**Films with (001) faces compared by work function, density of states near the Fermi level and surface energy**

Here we turn to 11 films with (001) faces. Their work function, density of states near the Fermi level and surface energy, as calculated with PBE in Quantum ESPRESSO, are listed in the table that follows.

```
crystal       crystal structure    film  work function (eV)  DOS within 0.2 eV of the Fermi level (states/eV per atom)  surface energy (J/m²)
LaB12(001)                Fm-3m   3.8 Å               4.905                                                      0.202                   3.15
Ru(001)                     fcc   9.5 Å               4.834                                                      1.544                   3.01
Ta2NbC3(001)               Immm   4.8 Å               4.211                                                      0.715                   3.48
Mo2C(001)                  Pbcn   5.2 Å               4.153                                                      0.690                   2.83
TiSi(001)                  Pnma  10.0 Å               4.081                                                      0.871                   2.43
HfNi(001)                  Cmcm  10.2 Å               4.053                                                      0.794                   1.99
TiSe(001)                  Pnma  12.5 Å               3.974                                                      1.193                   1.08
Ca2Ag7(001)                Cmcm  21.4 Å               3.921                                                      0.416                   0.74
In2B(001)                  Pnnm   3.8 Å               3.901                                                      0.455                   0.52
BaSn(001)                  Cmcm   9.5 Å               2.979                                                      0.945                   0.51
Hf2TiN3(001)             I4/mmm  13.5 Å               2.349                                                      0.374                   1.14
```

The work function is largest for LaB12(001), where it reaches 4.905 eV, and smallest for Hf2TiN3(001), where it comes to 2.349 eV. On the whole, crystals with a larger work function also tend to have a higher surface energy, although the trend is not without exceptions. Looking closely, Ca2Ag7(001) and Hf2TiN3(001) do not fit the pattern. The work function is 3.921 eV for Ca2Ag7(001) and 2.349 eV for Hf2TiN3(001), while the surface energy is 0.74 J/m² for Ca2Ag7(001) and 1.14 J/m² for Hf2TiN3(001), so the surface energy of Ca2Ag7(001) is lower. Splitting the table into the 3 crystals that contain titanium and those that do not, we find mean values of the work function of 3.468 eV and 4.120 eV respectively.